**Densities of states near the Fermi level of crystals that contain rhenium**

We calculated densities of states near the Fermi level for 9 crystals that contain rhenium with optB88-vdW, using SIESTA 5.4.2, and put the results in the table below. For the structures, we started from ones relaxed with PBE+D3(BJ). The mean atomic mass follows directly from the chemical formula, so no calculation was needed for it.

| crystal | structure | mean atomic mass (u) | DOS within 0.2 eV of the Fermi level (states/eV per atom) |
|---|---|---|---|
| ReSeS | P-3m1 | 99 | 0.678 |
| ReSeS | P6_3mc | 99 | 0.727 |
| ReWTe2Se2 | P3m1 | 131 | 0.537 |
| ReMoSe2S2 | Cm | 84 | 0.425 |
| ReMoSe4 | P-6m2 | 100 | 0.589 |
| ReSnS4 | P-6m2 | 72 | 0.370 |
| TaReSe2S2 | P-6m2 | 98 | 0.723 |
| VReSe2S2 | P-6m2 | 77 | 0.771 |
| ReWSe4 | P-6m2 | 114 | 0.611 |

Between mean atomic mass and density of states near the Fermi level there's no clear relation in this table. The highest density of states near the Fermi level in the table belongs to VReSe2S2, at 0.771 states/eV per atom, and the lowest to ReSnS4, at 0.370 states/eV per atom.